Comparison of crystals that contain lutetium by calculated maximum atomic spin moment and formation energy

Listed below are the maximum atomic spin moment and formation energy of 11 crystals that contain lutetium, as calculated with PBE in VASP 6.6.1. No calculation is required for the mean atomic mass, which is determined by the formula.

```
crystal       structure  mean atomic mass (u)  max. spin moment of an atom (μB)  formation energy (eV/atom)
LuNi2B           P6_222                  75.8                               0.0                      -0.563
LuCo4B4        P4_2/nmc                  50.4                               0.0                      -0.528
Lu4MnGe8           Pmm2                 102.8                               2.2                      -0.504
LuFe2Si3         I4/mmm                  61.8                               1.0                      -0.477
LuYCo4            F-43m                  83.3                               1.1                      -0.237
Lu12In2Fe3       I4/mmm                 146.9                               0.0                      -0.208
LuMn3NiB         P6/mmm                  68.2                               2.0                      -0.189
LuMg2Co9       P6_3/mmc                  62.8                               1.5                      -0.084
Lu2Fe9Ni3Sb7        P-6                  89.6                               2.6                      -0.062
LuMn5Sn            Pnma                  81.2                               2.6                      -0.028
Lu2MnAg5B2       P4/mbm                  96.6                               3.8                       0.203
```

- When the table is divided into the 4 crystals that contain manganese and the others, mean maximum atomic spin moments of 2.6 μB and 0.9 μB are found, respectively.
- In most cases, the maximum atomic spin moment is larger where the formation energy is higher.
- The tendency does not hold for Lu12In2Fe3 and Lu4MnGe8. With a formation energy of -0.208 eV/atom, Lu12In2Fe3 exceeds Lu4MnGe8 (-0.504 eV/atom), but its maximum atomic spin moment, 0.0 μB, is smaller than that of Lu4MnGe8, 2.2 μB.